### Longitudinal speed of sound and Poisson's ratio for crystals that contain gallium

We calculated the longitudinal speed of sound and Poisson's ratio of 8 crystals that contain gallium with PBEsol, using the unnamed code, and the results are listed below. The mean atomic mass column is not computed by the method. It is fixed by the formula of each crystal.

```
crystal	longitudinal speed of sound (km/s)	Poisson's ratio	mean atomic mass (u)
AlGa4InP6 (R3)	5.97	0.2608	50.54
Al2Ga2SbP3 (Amm2)	5.84	0.2607	51.01
AlGa2Ag3S6 (P31m)	4.87	0.3417	56.87
AgGaS2 (P3m1)	4.67	0.3636	60.43
Ga2CoNi (P4mm)	5.37	0.3627	64.27
TiGa2Ag (I-4m2)	4.76	0.3227	73.80
AlGaBSb3 (Imm2)	4.62	0.2622	78.80
GaCuTe2 (I-42d)	3.91	0.2943	97.12
```

- The highest longitudinal speed of sound in the table belongs to AlGa4InP6 (5.97 km/s). The lowest longitudinal speed of sound belongs to GaCuTe2 (3.91 km/s).
- If you compare pairs of crystals, the one with the higher longitudinal speed of sound mostly has the lower mean atomic mass.
- The tendency does not hold for Ga2CoNi and AlGa2Ag3S6. The longitudinal speed of sound of Ga2CoNi is 5.37 km/s and that of AlGa2Ag3S6 is 4.87 km/s, but the mean atomic mass of Ga2CoNi (64.27 u) is higher than that of AlGa2Ag3S6 (56.87 u).
- Averaged over the 4 crystals that contain aluminium, the longitudinal speed of sound is 5.33 km/s, compared with 4.68 km/s for the rest.